Results table: elastic constant C13 and Debye temperature of crystals that contain tin

The table below lists the elastic constant C13 and Debye temperature of 11 crystals that contain tin, calculated with PBEsol in VASP 6.6.1.

```
crystal     structure  C13 (GPa)  elastic Debye temperature (K)
Si2SnC          I-42d       89.5                         497.59
Si3Sn           P-4m2       52.5                         414.63
Hf3Sn3N8           R3       77.5                         256.24
TiSnPb2O6        P4mm       84.6                         355.94
Si11Sn           P3m1       36.7                         505.55
SiSn2Pb         P-4m2       34.5                         191.94
MgSnN2          I-42d      111.6                         471.35
SnPb2Se3       I4/mmm       11.6                         218.09
SrAlSn          P-6m2       16.4                         277.11
MgCdGeSnO6         R3      111.0                         550.97
SrSn2As2         R-3m       29.6                         254.98
```

Of all entries, MgSnN2 has the highest elastic constant C13 at 111.6 GPa, while SnPb2Se3 has the lowest at 11.6 GPa. As a general tendency, a higher Debye temperature goes with a higher elastic constant C13 in this table.

Compare Si11Sn with TiSnPb2O6. The Debye temperature of Si11Sn is higher (505.55 K against 355.94 K), yet its elastic constant C13 (36.7 GPa) is lower than that of TiSnPb2O6 (84.6 GPa). Comparing SrAlSn with SiSn2Pb gives another exception. The Debye temperature is higher for SrAlSn (277.11 K, compared with 191.94 K for SiSn2Pb), yet the elastic constant C13 of SrAlSn is lower (16.4 GPa, compared with 34.5 GPa for SiSn2Pb). Close in Debye temperature (256.24 K vs. 254.98 K), Hf3Sn3N8 and SrSn2As2 still differ clearly in elastic constant C13: 77.5 GPa against 29.6 GPa.